## Calculated gap between filled and empty levels, maximum shift of a host atom and outward shift of the neighbours of point defects in crystals that contain oxygen

We report the gap between filled and empty levels, maximum shift of a host atom and outward shift of the neighbours of 10 point defects in crystals that contain oxygen. The values were obtained from r2SCAN calculations in the unnamed plane-wave code.

```
crystal	crystal structure	defect	gap between filled and empty levels (eV)	max. shift of a host atom (Å)	mean outward shift of neighbours (Å)
PbSb2S3O3	Cm	O vacancy (site 1 of 2), cell of 26 atoms	1.2	0.49	0.090
LaYTa2O8	C2	Ta vacancy (site 1 of 2), cell of 23 atoms	0.9	1.84	-0.504
BaSrHf2O6	Cmmm	Hf vacancy, cell of 29 atoms	0.0	0.49	0.113
CaHf2PbO6	Imm2	Ca-on-Pb antisite, cell of 40 atoms	4.0	0.17	-0.121
Hf2TiVO8	Cm	V-on-Hf antisite (site 2 of 2), cell of 36 atoms	0.7	0.24	-0.069
MgZn2O3	P6_3mc	Zn-on-Mg antisite, cell of 48 atoms	1.8	0.02	0.013
HfTiO4	Pmc2_1	Hf vacancy, cell of 23 atoms	1.4	2.90	-0.349
ZrTi2Pb3O9	Cmm2	Zr-on-Ti antisite, cell of 30 atoms	2.7	0.15	0.144
Sr3TaAl3Si2O14	P321	O vacancy (next to 1 Al and 1 Ta), cell of 45 atoms	2.3	0.21	-0.087
ZrHf2TiO8	I-4	Hf-on-Zr antisite, cell of 48 atoms	3.9	0.01	-0.011
```

The largest maximum shift of a host atom in the table belongs to the Hf vacancy in HfTiO4, at 2.90 Å, and the smallest maximum shift of a host atom to the Hf-on-Zr antisite in ZrHf2TiO8, at 0.01 Å. There is a tendency for the gap between filled and empty levels to be smaller where the maximum shift of a host atom is larger. The tendency does not hold for the Hf vacancy in HfTiO4 and the V-on-Hf antisite in Hf2TiVO8. Although the Hf vacancy in HfTiO4 has a larger maximum shift of a host atom, 2.90 Å compared with 0.24 Å, its gap between filled and empty levels of 1.4 eV is larger than the 0.7 eV of the V-on-Hf antisite in Hf2TiVO8.